Results for crystals that contain oxygen: formation energy, net spin moment per atom and volume per atom

Below are 9 crystals that contain oxygen with their formation energy, net spin moment per atom and volume per atom, as calculated in VASP 6.6.1 with PBE+U. The mean atomic mass is simply derived from the formula, so it does not depend on the calculations.

| crystal | structure | mean atomic mass (u) | formation energy (eV/atom) | net moment per atom (μB) | volume per atom (Å³) |
|---|---|---|---|---|---|
| Li2FeO2F | P-3m1 | 20.12 | -2.367 | 0.8 | 9.14 |
| GdTlMo2O8 | P4/nnc | 56.79 | -2.413 | 0.6 | 16.01 |
| NaCrGe2O6 | C2/c | 31.62 | -2.207 | 0.3 | 12.02 |
| Rb2Li3VO4 | Ibam | 30.67 | -2.022 | 0.2 | 14.62 |
| K2NiAs2O7 | P2_12_12 | 33.23 | -1.853 | 0.2 | 17.05 |
| Na3VP2O8 | C2/c | 22.13 | -2.657 | 0.1 | 11.84 |
| Na3Co3TeO8 | C2/m | 33.42 | -1.633 | 0.1 | 12.19 |
| Sr2NbVO6 | I4/mmm | 41.51 | -3.150 | 0.0 | 13.06 |
| Na2MnGe3O9 | P6_3/m | 30.85 | -2.025 | 0.0 | 13.44 |

We see no clear connection between the mean atomic mass and the net spin moment per atom here. The mean net spin moment per atom is 0.1 μB for the 4 crystals that contain sodium and 0.4 μB for all other crystals in the table.